Mean nearest-neighbour distance, band gap and ionisation energy for a set of sheets that contain nitrogen

For 8 sheets that contain nitrogen, the mean nearest-neighbour distance, band gap and ionisation energy were calculated with LDA using Quantum ESPRESSO, and the results are collected in the table below.

| crystal | form | mean nearest-neighbour distance (Å) | band gap (eV) | ionisation energy (eV) |
|---|---|---|---|---|
| AlN | single layer | 1.7807 | 3.034 | 5.637 |
| AlBN2 | single layer | 1.5256 | 3.325 | 5.506 |
| B2AsN | single layer | 1.5850 | 1.112 | 5.359 |
| BN | turned 180°, B over a hollow | 1.4362 | 4.071 | 5.926 |
| ZrHfBr2N2 | single layer | 2.3528 | 1.792 | 6.385 |
| ZrHfN2Cl2 | single layer | 2.2992 | 2.117 | 6.810 |
| ZrHfI2N2 | single layer | 2.4269 | 0.734 | 5.141 |
| GaN | single layer | 1.8201 | 2.487 | 5.630 |

As a general tendency, rather than a rule, the crystals with a larger band gap are those with a smaller mean nearest-neighbour distance. The tendency does not hold for ZrHfN2Cl2 and B2AsN. The band gap is 2.117 eV for ZrHfN2Cl2 and 1.112 eV for B2AsN, but the mean nearest-neighbour distance of ZrHfN2Cl2, 2.2992 Å, is larger than the 1.5850 Å of B2AsN. The largest band gap in the table belongs to BN, at 4.071 eV, while the smallest is that of ZrHfI2N2, at 0.734 eV.